## Worked example: effective electron mass and density for crystals that contain oxygen

We consider 13 crystals that contain oxygen. For each of them, effective electron mass and density were calculated with PBEsol, using Quantum ESPRESSO 7.5.

```
crystal       structure  electron mass (mₑ)  density (g/cm³)
In2Ge2O7          Fd-3m                 0.2             6.96
WMoO6              P4cc                 0.2             5.81
MgZn3Ge4O12          C2                 0.3             5.25
Mg2Ge3O8           C2/m                 0.3             4.83
PbZrO3             Amm2                 0.3             7.96
SnO2             P6_222                 0.4             3.67
BeO           rock salt                 0.4             3.52
ZrTiPb2O6          P4mm                 0.8             7.97
LiTa2AgO6            R3                 0.9             8.33
CaZrO3           I4/mcm                 0.9             4.58
LaTiNO2      I2_12_12_1                 1.1             6.40
BaZrB2O6            R-3                 1.3             4.41
ZrGeO4             P2/c                 1.6             5.12
```

We now average the effective electron mass over two groups. For the 5 crystals that contain zirconium, the mean is 1.0 mₑ. For all others it is 0.5 mₑ. Now we compare the density with the effective electron mass. In this table, no clear relation between them can be seen.